Listed are 15 films with (110) faces that contain cadmium with their density of states near the Fermi level, work function and mean nearest-neighbour distance, as calculated in the unnamed plane-wave code with PBEsol.

| crystal | crystal structure | film | DOS within 0.2 eV of the Fermi level (states/eV per atom) | work function (eV) | mean nearest-neighbour distance (Å) |
|---|---|---|---|---|---|
| LiHf2Cd(110) | – | 9 Å, Li at the surface | 1.071 | 3.5 | 2.898 |
| Li4Cd2CuAg(110) | – | 9 Å, Cu at the surface | 0.532 | 3.7 | 2.631 |
| HfCd(110) | – | 9 Å, Cd at the surface | 0.791 | 3.8 | 2.966 |
| Li4Cd2AgAu(110) | – | 9 Å, Au at the surface | 0.491 | 3.8 | 2.717 |
| Li2CdAg(110) | F-43m | 9.1 Å | 0.533 | 3.8 | 2.742 |
| Li4Cd2AgHg(110) | – | 9 Å, Hg at the surface | 0.421 | 3.9 | 2.780 |
| Hf2GaCd(110) | – | 9 Å, Ga at the surface | 0.880 | 3.9 | 2.940 |
| Li5Cd2(110) | – | 11 Å, Cd at the surface | 0.526 | 3.9 | 2.843 |
| Hf2TlCd(110) | – | 9 Å, Tl at the surface | 0.919 | 4.0 | 3.015 |
| Cd3Ag5Au(110) | – | 12 Å, Cd at the surface | 0.310 | 4.2 | 2.864 |
| Hf4CdAu(110) | – | 9 Å, Cd at the surface | 1.256 | 4.3 | 2.868 |
| ZnCdO2(110) | P4/mmm | 6.8 Å | 0.080 | 4.7 | 2.157 |
| Cd2TeSe(110) | – | 8 Å, Te at the surface | 0.267 | 4.8 | 2.778 |
| CdSe(110) | rock salt | 9.9 Å | 0.214 | 4.9 | 2.726 |
| Cd2SeS(110) | P4/mmm | 8.3 Å | 0.132 | 5.1 | 2.690 |

In most pairs of crystals, the one with the larger mean nearest-neighbour distance also had the higher density of states near the Fermi level. Against this tendency, Cd2TeSe(110) had a larger mean nearest-neighbour distance than Li4Cd2CuAg(110) (2.778 Å and 2.631 Å) but a lower density of states near the Fermi level (0.267 states/eV per atom and 0.532 states/eV per atom). The tendency also failed for Cd3Ag5Au(110) compared with Li2CdAg(110): the mean nearest-neighbour distance was 2.864 Å for Cd3Ag5Au(110) and 2.742 Å for Li2CdAg(110), so Cd3Ag5Au(110) had the larger mean nearest-neighbour distance, but the density of states near the Fermi level of Cd3Ag5Au(110) (0.310 states/eV per atom) was lower than that of Li2CdAg(110) (0.533 states/eV per atom). The mean nearest-neighbour distance was almost equal for Cd3Ag5Au(110) and Hf4CdAu(110), at 2.864 Å and 2.868 Å, while the density of states near the Fermi level differed clearly, at 0.310 states/eV per atom and 1.256 states/eV per atom.